For 9 crystals of space group I-4, the elastic constant C12, entropy at 298 K and maximum zone-centre phonon frequency without LO shift come from calculations with PET-OMAD-S in UPET 0.3.1. The table collects them.

| crystal | C12 (GPa) | entropy at 298 K (J/(K·mol of atoms)) | max. phonon at Γ, no LO shift (cm⁻¹) |
|---|---|---|---|
| BNO4 | -6.61 | 8.36 | 972.9 |
| ZrSnS4 | 2.94 | 35.95 | 367.0 |
| Al2CdTe4 | 17.60 | 40.59 | 332.1 |
| Ga2CdTe4 | 18.06 | 44.08 | 216.3 |
| In2CdSe4 | 20.48 | 41.80 | 213.8 |
| ZnGa2Te4 | 21.94 | 42.42 | 212.5 |
| ZnGa2Se4 | 27.40 | 36.40 | 253.1 |
| Al2HgS4 | 27.83 | 29.22 | 445.9 |
| ZnGa2S4 | 31.39 | 28.65 | 358.9 |

- The maximum zone-centre phonon frequency without LO shift and the entropy at 298 K tend to move in opposite directions. A higher maximum zone-centre phonon frequency without LO shift usually comes with a lower entropy at 298 K.
- Compare ZrSnS4 with ZnGa2S4. The maximum zone-centre phonon frequency without LO shift is 367.0 cm⁻¹ for ZrSnS4 and 358.9 cm⁻¹ for ZnGa2S4. The entropy at 298 K is 35.95 J/(K·mol of atoms) for ZrSnS4 and 28.65 J/(K·mol of atoms) for ZnGa2S4, so it is higher for the crystal with the higher maximum zone-centre phonon frequency without LO shift.
- Down the group, the maximum zone-centre phonon frequency without LO shift falls without a break: ZnGa2S4 358.9 cm⁻¹, ZnGa2Se4 253.1 cm⁻¹, ZnGa2Te4 212.5 cm⁻¹.